Mean nearest-neighbour distance, elastic constant C12 and elastic constant C13 of crystals that contain oxygen

Here you find 8 crystals that contain oxygen with their mean nearest-neighbour distance, elastic constant C12 and elastic constant C13, all calculated with PBE using the unnamed code.

| crystal | structure | mean nearest-neighbour distance (Å) | C12 (GPa) | C13 (GPa) |
|---|---|---|---|---|
| Zr2SiGeO8 | I-4 | 1.80 | 178.21 | 131.3 |
| HfFeO3 | R-3 | 2.06 | 144.66 | 112.2 |
| MgHfO3 | P4/mbm | 2.11 | 132.42 | 81.9 |
| In2CO | P3m1 | 2.21 | 94.29 | 66.5 |
| Sr3LiSbO6 | R-3c | 2.17 | 67.62 | 39.6 |
| SrCaO2 | R-3m | 2.49 | 53.95 | 51.5 |
| TlSbO3 | R-3 | 2.14 | 46.51 | 2.0 |
| KBa4Sb3O | I4/mcm | 2.88 | 10.73 | 15.5 |

The largest mean nearest-neighbour distance in the table belongs to KBa4Sb3O (2.88 Å), the smallest to Zr2SiGeO8 (1.80 Å). As a rule, where the elastic constant C12 is higher, the mean nearest-neighbour distance is smaller. Among the exceptions I count In2CO and TlSbO3. Here the crystal with the higher elastic constant C12, In2CO (94.29 GPa against 46.51 GPa), has the larger mean nearest-neighbour distance (2.21 Å against 2.14 Å).